Below are 11 crystals of space group Cm. For each one the formation energy, mean nearest-neighbour distance and band gap were calculated with r2SCAN+rVV10, using the unnamed plane-wave code.

```
crystal        formation energy (eV/atom)  mean nearest-neighbour distance (Å)  band gap (eV)
NbVO5                             −2.6783                               1.7609           2.06
Mg4ZnCd2O7                        −2.2510                               2.0869           1.87
YSc2Al3N6                         −1.6192                               2.0131           1.36
ZrHfSi2C4                         −0.1856                               1.9575           0.81
Sc4Te2Se3S                        −1.7755                               2.7145           0.49
AlGa3PN3                          −0.6276                               2.0043           0.40
Sn3Pb3Te2SeS3                     −0.5063                               2.8803           0.30
Ta2NiP3F3                         −1.2550                               2.1380           0.24
Ge2Sb2Te4Se                       −0.0639                               2.7691           0.00
Al2CoPd6                          −0.4853                               2.5627           0.00
NbMoSi3C5                          0.1739                               1.9137           0.00
```

The band gap and the formation energy mostly move in opposite ways. A crystal with a larger band gap usually has a lower formation energy. ZrHfSi2C4 has a larger band gap than Ta2NiP3F3 (0.81 eV against 0.24 eV). Yet its formation energy is higher: −0.1856 eV/atom against −1.2550 eV/atom. NbMoSi3C5 has the highest formation energy in the table, 0.1739 eV/atom. The lowest formation energy belongs to NbVO5, with −2.6783 eV/atom.